We calculated the mean nearest-neighbour distance and surface energy of 9 films with (110) faces that contain zinc with PET-OMat-S as implemented in UPET, and the table that follows reports the values obtained.

```
crystal       crystal structure    film  mean nearest-neighbour distance (Å)  surface energy (J/m²)
Mn2ZnNi(110)             P4/mmm   8.3 Å                               2.5010                   1.56
Ti2ZnSi(110)               Pmmm   9.0 Å                               2.6597                   1.56
MnZn(110)             CsCl type   8.5 Å                               2.6234                   1.39
ZnO(110)              rock salt   9.2 Å                               2.0658                   1.36
ZnRuB4(110)                Pmm2   4.9 Å                               1.8364                   0.49
ZnSnSb2(110)              I-42d   4.4 Å                               2.7081                   0.38
ZnCdSb4(110)               F222   9.2 Å                               2.7679                   0.35
ZnTe(110)           zinc blende  13.1 Å                               2.6391                   0.23
SrZn2N2(110)               P2/m   7.6 Å                               2.0587                   0.22
```

The mean nearest-neighbour distance spans a range from 1.8364 Å for ZnRuB4(110) up to 2.7679 Å for ZnCdSb4(110). Comparing the surface energy with the mean nearest-neighbour distance, we find no consistent pattern in these data.